Worked example: the density, density of states near the Fermi level and volume per atom of crystals of space group Cmcm

For 9 crystals of space group Cmcm, the density, density of states near the Fermi level and volume per atom were computed with r2SCAN. The program used was GPAW. The table summarises the results.

| crystal | density (g/cm³) | DOS within 0.2 eV of the Fermi level (states/eV per atom) | volume per atom (Å³) |
|---|---|---|---|
| BaSi | 4.307 | 0.25 | 31.89 |
| WB | 15.606 | 0.37 | 10.36 |
| TiCu2 | 7.366 | 0.52 | 13.15 |
| CaAg | 4.577 | 0.57 | 26.84 |
| LaNiSi2 | 5.836 | 0.41 | 18.05 |
| CaSn | 4.345 | 0.42 | 30.34 |
| PtWSi | 15.150 | 0.61 | 14.87 |
| MnCu2Sn | 8.290 | 0.40 | 15.06 |
| ReB | 16.320 | 0.44 | 10.02 |

The volume per atom ranges from 10.02 Å³ for ReB to 31.89 Å³ for BaSi. When we compare density and volume per atom, we find that they tend to move in opposite directions: a higher density mostly goes with a smaller volume per atom. Not every crystal fits this picture. For PtWSi the density is 15.150 g/cm³, which is higher than the 7.366 g/cm³ of TiCu2, but for TiCu2 the volume per atom is 13.15 Å³, and that of PtWSi, 14.87 Å³, is larger. Why is PtWSi denser than TiCu2 when its volume per atom is larger? Its atoms are heavier on average (136 u against 58 u), and since density is the mean atomic mass divided by the volume per atom, this is enough to give PtWSi the higher density.